**Crystals that contain carbon and their density, effective hole mass and maximum zone-centre phonon frequency without LO shift**

Here we have 11 crystals that contain carbon, and for each one the table lists the density, effective hole mass and maximum zone-centre phonon frequency without LO shift, which we calculated with PBEsol in CP2K.

```
crystal	density (g/cm³)	hole mass (mₑ)	max. phonon at Γ, no LO shift (cm⁻¹)
HfSiC2 (P3m1)	7.4	1.05	781.00
SnC (P6_3mc)	6.6	0.30	625.92
Si2PbC3 (Imm2)	6.5	0.76	842.70
GeSnC6 (P-42m)	5.7	0.41	980.71
CaHgC2O6 (R-3)	4.8	1.77	1374.79
ZrSiC2 (P3m1)	4.5	0.33	762.16
Si3SnC4 (P-43m)	4.4	0.61	764.11
GeC3O8 (C2)	3.7	1.98	1189.84
TiSiC2 (P3m1)	3.6	0.34	718.54
TiSiC2 (R3m)	3.6	1.38	752.14
Al2CS (R3m)	2.6	0.49	726.56
```

A crystal with a higher maximum zone-centre phonon frequency without LO shift here usually also has a larger effective hole mass, though it isn't a strict rule. Not every crystal fits, though. GeSnC6 has a maximum zone-centre phonon frequency without LO shift of 980.71 cm⁻¹ against 752.14 cm⁻¹ for TiSiC2 (R3m), but its effective hole mass, at 0.41 mₑ, is smaller than the 1.38 mₑ of TiSiC2 (R3m). Among these crystals, CaHgC2O6 has the highest maximum zone-centre phonon frequency without LO shift, 1374.79 cm⁻¹, while SnC has the lowest, 625.92 cm⁻¹.